For 14 crystals that contain arsenic we list here the volume per atom and density, which were obtained from calculations with PBE, carried out in VASP.

```
crystal	structure	volume per atom (Å³)	density (g/cm³)
K2NaAlAs2	Ibam	28.00	2.748
AlGa3In2As5P	P1	24.98	4.826
Zr2Co2SbAs	R3m	17.76	7.745
Ga4As3F3	C2	19.75	4.715
Al4Sb2AsP	Pmm2	25.96	3.656
SrMnBiAs	I4/mmm	26.69	6.634
ScCo6AsP3	P-6m2	11.89	7.188
TlAg2AsO4	I-42m	16.63	6.979
Mn3Co3As2P	P-6	12.38	7.787
Mo6SnAs	Pm-3	16.03	9.965
Ga4SbAs2P	Cm	24.48	4.931
AlIn3Sb2As2	Pmm2	31.29	5.074
In2B2SbAs2P	C2	20.85	5.514
GaIn2AsP2	P4mm	21.79	5.541
```

The volume per atom broadly moves against the density, so that crystals whose density is higher tend to have a volume per atom that is smaller. A departure from this tendency is seen for SrMnBiAs and Ga4As3F3. Of the two, SrMnBiAs has the higher density, 6.634 g/cm³ compared with 4.715 g/cm³, whereas its volume per atom, 26.69 Å³, is larger than the 19.75 Å³ of Ga4As3F3. Density is the ratio of mean atomic mass to volume per atom, and in the comparison of SrMnBiAs with Ga4As3F3 the numerator decides the matter. The atoms of SrMnBiAs weigh 106.61 u on average, against 56.07 u for Ga4As3F3, which more than offsets the larger volume per atom of SrMnBiAs. AlIn3Sb2As2 and Al4Sb2AsP form another such case. The density of AlIn3Sb2As2 (5.074 g/cm³) is higher than that of Al4Sb2AsP (3.656 g/cm³), and still the volume per atom of AlIn3Sb2As2 is larger, at 31.29 Å³ compared with 25.96 Å³. The comparison between AlIn3Sb2As2 and Al4Sb2AsP shows that a larger volume per atom does not by itself mean a lower density. The atoms of AlIn3Sb2As2 have a mean mass of 95.60 u, those of Al4Sb2AsP only 57.17 u, and since density is mean atomic mass divided by volume per atom, this heavier mass makes AlIn3Sb2As2 the denser of the two. The largest volume per atom in the table belongs to AlIn3Sb2As2 and the smallest to ScCo6AsP3, the two values being 31.29 Å³ and 11.89 Å³. A mean volume per atom of 14.01 Å³ is found for the 3 crystals that contain cobalt, and of 23.31 Å³ for the rest.